This table gives calculated values of the band gaps for 7 crystals of space group Pmn2_1. The calculations used TPSS and were carried out in VASP 6.6.1. Prior to these calculations, the structures were relaxed with PBEsol. The mean atomic mass requires no calculation of the crystal, since it is fixed by the chemical formula.

```
crystal  band gap (eV)  mean atomic mass (u)
HfTiO4           3.563                 48.39
Li3BiO4          1.514                 36.72
SnSiO4           2.197                 35.13
Li3SbO4          2.936                 25.82
Li3AsO4          4.666                 19.97
AlHO2            6.241                 15.00
Li3PO4           6.324                 14.47
```

The band gap and the mean atomic mass vary largely in opposite directions: a larger band gap usually coincides with a lower mean atomic mass. HfTiO4 and SnSiO4 do not follow the tendency. The band gap is 3.563 eV for HfTiO4 and 2.197 eV for SnSiO4, so larger for HfTiO4, while the mean atomic mass of HfTiO4 (48.39 u) is higher than that of SnSiO4 (35.13 u). For the crystals Li3PO4 6.324 eV, Li3AsO4 4.666 eV, Li3SbO4 2.936 eV, Li3BiO4 1.514 eV, related by substitution of one element down a group of the periodic table, each step brings a decrease in the band gap. Among the crystals in the table, Li3PO4 has the largest band gap, at 6.324 eV, and Li3BiO4 has the smallest band gap, at 1.514 eV.